**Computed values of work function and surface energy for films that contain germanium**

The following table contains work function and surface energy for 16 films that contain germanium. The values were calculated with GPAW at the PBE level.

| crystal | crystal structure | film | work function (eV) | surface energy (J/m²) |
|---|---|---|---|---|
| Ti2SiGe(110) | P2/m | 4.5 Å | 4.52 | 1.166 |
| CoPtGe2(100) | Pmn2_1 | 3.6 Å | 4.67 | 1.086 |
| Ni2SiGe(010) | P2_1/m | 5.1 Å | 4.52 | 1.546 |
| GeSn(100) | Fmmm | 11.0 Å | 4.17 | 0.390 |
| TiSiGe(001) | P2/c | 12.1 Å | 4.65 | 1.613 |
| NbMnGe4(100) | C2/m | 4.2 Å | 4.54 | 0.918 |
| YNi2Ge2(100) | I4/mmm | 8.1 Å | 4.22 | 1.462 |
| Zr2SiGe(010) | P2_1/m | 3.9 Å | 3.88 | 1.699 |
| NiPtGe(100) | I-4m2 | 9.7 Å | 4.85 | 1.261 |
| Mo3Si4Ge2(001) | C2/m | 12.4 Å | 4.51 | 1.753 |
| MoGe2(101) | I4/mmm | 12.4 Å | 4.79 | 1.528 |
| TiPtSiGe(100) | Pmn2_1 | 5.5 Å | 4.35 | 1.505 |
| TiNbGe2(010) | Cmmm | 9.5 Å | 3.75 | 1.035 |
| Si3Ge2C(100) | I-4m2 | 7.3 Å | 4.64 | 0.876 |
| Ru2SiGe(100) | P2_1 | 19.2 Å | 4.58 | 1.755 |
| W2Si3Ge(010) | Amm2 | 4.6 Å | 4.60 | 2.008 |

No clear relation between the work function and the surface energy is apparent in this table. The work function ranges from 3.75 eV for TiNbGe2(010) to 4.85 eV for NiPtGe(100). The work function of NbMnGe4(100) (4.54 eV) is nearly the same as that of Mo3Si4Ge2(001) (4.51 eV), but the surface energy differs clearly: 0.918 J/m² against 1.753 J/m².